Listed below are the calculated distance to the site's neighbours and change in volume per atom of 18 point defects in crystals that contain gallium. The calculations were done with MACE-MPA-0 in MACE 0.3.16.

```
crystal      crystal structure                                                                defect  mean distance to neighbours (Å)  change in volume (%)
GaInN2                    P3m1  O-doped, +0.75% biaxial strain in the (0001) plane, cell of 36 atoms                            2.150                  0.27
AlGaIn2O6                P-6m2                                                              16.7% Mg                            2.163                 -1.43
Ga2CS                     P3m1                        25% Cd, +2% biaxial strain in the (0001) plane                            2.232                  4.01
Al4GaN5                   Imm2                                                                 20% C                            1.984                  1.92
AlGaInP3                  P3m1                                            Si-doped, cell of 24 atoms                            2.472                  0.43
GaInSbP                   P3m1    Sn-doped, +2% biaxial strain in the (0001) plane, cell of 36 atoms                            2.838                  0.28
GaAs                  wurtzite                                             S-doped, cell of 48 atoms                            2.511                 -0.52
GaInO3                P6_3/mmc                                            As-doped, cell of 30 atoms                            2.443                  5.45
GaBO3                     R-3c                                            Be-doped, cell of 40 atoms                            1.530                  0.91
GaInSbAs                  P3m1                                                                25% Sn                            2.743                 -0.12
Ga2InBi3                  P3m1                                                              12.5% Sn                            2.965                  1.96
Ga2In4Sb3P3               Pmm2                                                                25% Cd                            2.833                 -0.54
GaP                      I-4m2                     6.25% Sn, +2.4% biaxial strain in the (001) plane                            2.553                  0.95
Ga4SbAsP2                 P3m1                                                                25% Hg                            2.554                  4.92
Al2GaP2N                  P3m1                                            Cd-doped, cell of 24 atoms                            2.445                  1.82
YSc4GaN6                  P2/m                                                                25% Zr                            2.255                  1.25
AlGa2N3                   P3m1                                            Ti-doped, cell of 48 atoms                            1.947                  0.29
Ga3Ir                 P4_2/mnm                                                              12.5% Mn                            2.435                 -0.85
```

The distance to the site's neighbours does not follow the change in volume per atom in any obvious way here. For the 4 crystals that contain antimony, the mean distance to the site's neighbours comes to 2.742 Å. The other crystals give a mean of 2.292 Å. Among the crystals in the table, Ga2InBi3 with 12.5% Sn has the largest distance to the site's neighbours (2.965 Å) and Be-doped GaBO3 has the smallest distance to the site's neighbours (1.530 Å).